Using GPAW 26.7.0 with r2SCAN, I calculated the formation energy and mean nearest-neighbour distance of 11 crystals that contain caesium, as listed below.

| crystal | structure | formation energy (eV/atom) | mean nearest-neighbour distance (Å) |
|---|---|---|---|
| CsK3Au4 | Im-3m | -0.310 | 3.494 |
| CsNaI2 | P-3m1 | -1.711 | 3.449 |
| CsPbI2Br | Pmmm | -1.394 | 3.319 |
| Cs2SnPCl | P-6m2 | -0.876 | 3.137 |
| Cs2PdI6 | I4/mmm | -1.090 | 3.010 |
| Cs2Ta2Se3S3 | P3m1 | -1.282 | 2.658 |
| CsCaH3 | cubic perovskite | -0.508 | 2.494 |
| CsKSiF6 | F-43m | -3.359 | 2.011 |
| CsMgBiH6 | P3m1 | 0.075 | 1.941 |
| CsCdAs3O6 | R3 | -1.344 | 1.903 |
| CsKH2F4 | I422 | -2.384 | 1.596 |

CsMgBiH6 had the highest formation energy in the table (0.075 eV/atom), and CsKSiF6 had the lowest formation energy (-3.359 eV/atom). In this table the formation energy and the mean nearest-neighbour distance showed no clear relation. For the 3 crystals that contain potassium, the formation energy averaged -2.018 eV/atom, compared with -1.016 eV/atom for the remaining ones.